### Outward shift of the neighbours, maximum shift of a host atom and maximum gap near the Fermi level across lead vacancies in crystals that contain sulfur

This table covers 10 lead vacancies in crystals that contain sulfur. It shows outward shift of the neighbours, maximum shift of a host atom and maximum gap near the Fermi level. These were computed with r2SCAN, using VASP 6.6.1.

```
crystal	crystal structure	defect	mean outward shift of neighbours (Å)	max. shift of a host atom (Å)	max. gap near the Fermi level (eV)
PbS	rock salt	Pb vacancy, cell of 31 atoms	0.06	0.079	0.7
MgPb3S4	R-3m	Pb vacancy (site 1 of 2), cell of 31 atoms	0.09	0.104	0.8
Pb4Te2SeS	Pmm2	Pb vacancy (site 3 of 4), cell of 31 atoms	-0.01	0.136	0.7
Pb3SeS2	P-3m1	Pb vacancy (next to 3 S and 3 Se), cell of 23 atoms	0.13	0.166	0.7
Pb5Se2S3	R-3m	Pb vacancy (site 2 of 3), cell of 29 atoms	0.11	0.174	0.9
Sn2Pb3S5	C2/m	Pb vacancy (site 2 of 2), cell of 29 atoms	0.14	0.183	0.4
Pb2SeS	R-3m	Pb vacancy, cell of 27 atoms	0.13	0.184	1.0
SnPb4Se3S2	R-3m	Pb vacancy (site 2 of 2), cell of 29 atoms	0.12	0.287	0.6
SnPb4S5	Immm	Pb vacancy (site 2 of 2), cell of 29 atoms	0.09	0.351	0.7
PbSnS2	Amm2	Pb vacancy, cell of 23 atoms	0.08	0.352	1.0
```

Sorting by outward shift of the neighbours gives no clear order in maximum gap near the Fermi level. The two look unrelated in this set.